**Substitution energy, distance to the site's neighbours and change in volume per atom of chlorine-doped crystals**

The following table reports the substitution energy, distance to the site's neighbours and change in volume per atom of 9 chlorine-doped crystals. All values were computed at the PBEsol level with VASP.

```json
[
  {"crystal": "Li5GaTeN2", "crystal structure": "P4/mmm", "defect": "Cl-doped, cell of 36 atoms", "substitution energy (eV)": -1.37, "mean distance to neighbours (Å)": 2.862, "change in volume (%)": -1.439},
  {"crystal": "RbTlO", "crystal structure": "P4/nmm", "defect": "Cl-doped, cell of 24 atoms", "substitution energy (eV)": -0.53, "mean distance to neighbours (Å)": 2.710, "change in volume (%)": 1.479},
  {"crystal": "CuAgS", "crystal structure": "Pnma", "defect": "Cl-doped, cell of 24 atoms", "substitution energy (eV)": 0.60, "mean distance to neighbours (Å)": 2.688, "change in volume (%)": 2.119},
  {"crystal": "HfSO", "crystal structure": "P2_13", "defect": "Cl-doped, cell of 24 atoms", "substitution energy (eV)": 1.08, "mean distance to neighbours (Å)": 2.883, "change in volume (%)": 0.069},
  {"crystal": "ZnS", "crystal structure": "zinc blende", "defect": "Cl-doped, cell of 32 atoms", "substitution energy (eV)": 1.74, "mean distance to neighbours (Å)": 2.542, "change in volume (%)": 2.485},
  {"crystal": "Sr3AlO", "crystal structure": "Pm-3m", "defect": "Cl-doped, cell of 40 atoms", "substitution energy (eV)": 2.53, "mean distance to neighbours (Å)": 2.811, "change in volume (%)": 3.797},
  {"crystal": "SrTiO3", "crystal structure": "P4/mbm", "defect": "Cl-doped, cell of 30 atoms", "substitution energy (eV)": 3.53, "mean distance to neighbours (Å)": 2.345, "change in volume (%)": 4.347},
  {"crystal": "Nb4Ag2O11", "crystal structure": "R3c", "defect": "Cl-doped, cell of 34 atoms", "substitution energy (eV)": 4.13, "mean distance to neighbours (Å)": 2.580, "change in volume (%)": 3.631},
  {"crystal": "NbMoB4", "crystal structure": "Pmmm", "defect": "Cl-doped, cell of 24 atoms", "substitution energy (eV)": 6.66, "mean distance to neighbours (Å)": 2.225, "change in volume (%)": 6.799}
]
```

The distance to the site's neighbours ranges from 2.225 Å for Cl-doped NbMoB4 to 2.883 Å for Cl-doped HfSO. For most of the crystals, a larger change in volume per atom goes together with a smaller distance to the site's neighbours. An exception is Cl-doped Sr3AlO: its change in volume per atom (3.797 %) is larger than that of Cl-doped CuAgS (2.119 %), yet its distance to the site's neighbours (2.811 Å) is larger than that of Cl-doped CuAgS (2.688 Å).